I ran PBE+D3(BJ) calculations in VASP for 17 crystals that contain oxygen, and the table collects the resulting volume per atom and density. I include the mean atomic mass for reference. It depends only on the formula.

```
crystal	volume per atom (Å³)	mean atomic mass (u)	density (g/cm³)
SnPb3O4 (Pmm2)	19.5	100.5	8.5
Ta3Au2AsO13 (Cm)	14.0	64.2	7.6
Sn3O (Cu3Au type)	21.1	93.0	7.3
Hf2Pd2Se2Br2O3 (P6mm)	20.6	85.1	6.9
CoO (rock salt)	9.3	37.5	6.7
Hf2Pd2Se2Br2O3 (P-1)	21.5	85.1	6.6
Ga2O3 (R-3c)	9.9	37.5	6.3
KSrHfNbO6 (F-43m)	13.4	49.4	6.1
ZnGa2O4 (spinel)	10.6	38.4	6.0
BaO (rock salt)	21.6	76.7	5.9
SrO (rock salt)	17.2	51.8	5.0
P2Se2O (I4/mmm)	16.9	47.2	4.6
CaO (rock salt)	13.7	28.0	3.4
Li3BrO (Pm-3m)	11.8	23.3	3.3
SO (R3m)	14.1	24.0	2.8
SiO2 (P4_12_12)	13.7	20.0	2.4
AgH8O4F (P1)	11.7	14.2	2.0
```

Of all the crystals in the table, BaO has the largest volume per atom, 21.6 Å³. The smallest volume per atom, 9.3 Å³, belongs to CoO. The volume per atom and the mean atomic mass largely move in step: the larger the one, the higher the other, as a rule. The rule does not hold for SiO2 compared with CoO. Its volume per atom is larger (13.7 Å³ versus 9.3 Å³), but its mean atomic mass is lower (20.0 u versus 37.5 u).